Crystals that contain selenium and their computed mean nearest-neighbour distance, density and band gap

We calculated mean nearest-neighbour distance, density and band gap for 13 crystals that contain selenium. The method was r2SCAN, and the program was VASP. The mean atomic mass column is derived from the formula alone.

<table>
<tr><th>crystal</th><th>structure</th><th>mean atomic mass (u)</th><th>mean nearest-neighbour distance (Å)</th><th>density (g/cm³)</th><th>band gap (eV)</th></tr>
<tr><td>Ba2TeSe</td><td>P4/mmm</td><td>120.31</td><td>3.4344</td><td>4.9</td><td>2.120</td></tr>
<tr><td>Zn4CdSeS4</td><td>Cm</td><td>58.11</td><td>2.3616</td><td>4.5</td><td>2.106</td></tr>
<tr><td>SrSe2</td><td>I4/mcm</td><td>81.85</td><td>2.6778</td><td>4.9</td><td>0.967</td></tr>
<tr><td>LiSbSe2</td><td>R-3m</td><td>71.66</td><td>2.8314</td><td>5.2</td><td>0.881</td></tr>
<tr><td>CdPb3Te2SeS</td><td>P1</td><td>137.53</td><td>3.0258</td><td>7.7</td><td>0.844</td></tr>
<tr><td>TiCu2Se3</td><td>Imm2</td><td>68.65</td><td>2.3957</td><td>5.2</td><td>0.547</td></tr>
<tr><td>Ge4Sn4Te7Se</td><td>Cm</td><td>108.60</td><td>2.8348</td><td>6.0</td><td>0.440</td></tr>
<tr><td>V2Se5</td><td>I4/mmm</td><td>70.96</td><td>2.3184</td><td>3.4</td><td>0.000</td></tr>
<tr><td>NaSc2AgTe2Se2</td><td>P4/mmm</td><td>79.24</td><td>2.8574</td><td>5.5</td><td>0.000</td></tr>
<tr><td>Nb2Se3</td><td>P2_1/m</td><td>84.55</td><td>2.5769</td><td>6.8</td><td>0.000</td></tr>
<tr><td>Sr2PdSe3</td><td>Immm</td><td>86.43</td><td>2.6941</td><td>5.3</td><td>0.000</td></tr>
<tr><td>Cd3PbSe2S2</td><td>I4/mmm</td><td>95.81</td><td>2.7872</td><td>6.8</td><td>0.000</td></tr>
<tr><td>ZrWSn2Se8</td><td>C2/m</td><td>95.35</td><td>2.6153</td><td>5.9</td><td>0.000</td></tr>
</table>

- The mean atomic mass and the mean nearest-neighbour distance tend to rise together.
- One exception involves ZrWSn2Se8 and LiSbSe2. Of the two, ZrWSn2Se8 has the higher mean atomic mass, 95.35 u to 71.66 u. Its mean nearest-neighbour distance, at 2.6153 Å, is smaller than the 2.8314 Å of LiSbSe2.
- Ba2TeSe has the largest mean nearest-neighbour distance in the table, at 3.4344 Å. V2Se5 has the smallest, at 2.3184 Å.